# Work function and density of states near the Fermi level of films with (10-10) faces

Listed here are 12 films with (10-10) faces together with their work function and density of states near the Fermi level, which were obtained from LDA calculations in GPAW. Structural relaxation had been carried out separately with PBEsol, prior to the calculations reported here.

| crystal | crystal structure | film | work function (eV) | DOS within 0.2 eV of the Fermi level (states/eV per atom) |
|---|---|---|---|---|
| FeSe(10-10) | NiAs type | 12.9 Å | 4.9 | 1.18 |
| CoNiS2(10-10) | P-3m1 | 8.7 Å | 5.5 | 0.91 |
| CoSe(10-10) | NiAs type | 12.3 Å | 5.1 | 0.86 |
| HfAl2(10-10) | P6_3/mmc | 4.5 Å | 4.1 | 0.81 |
| Ti2NbAl3(10-10) | P-3m1 | 15.6 Å | 4.2 | 0.79 |
| AlNi(10-10) | R-3m | 7.0 Å | 4.6 | 0.52 |
| PdTe2(10-10) | CdI2 type | 17.5 Å | 5.1 | 0.46 |
| MgInPtSi(10-10) | – | 7 Å, In at the surface | 4.5 | 0.43 |
| AuSn(10-10) | NiAs type | 15.0 Å | 4.3 | 0.42 |
| Pd3Te4Se2(10-10) | – | 10 Å, Se at the surface | 5.5 | 0.41 |
| Ta2NbN3(10-10) | – | 14 Å, N at the surface | 4.9 | 0.40 |
| HfTa2C3(10-10) | P-3m1 | 11.0 Å | 4.7 | 0.29 |

Of all entries, HfTa2C3(10-10) has the lowest density of states near the Fermi level at 0.29 states/eV per atom, whereas FeSe(10-10) reaches 1.18 states/eV per atom, the highest density of states near the Fermi level listed. Comparing the work function with the density of states near the Fermi level across the table reveals no systematic trend.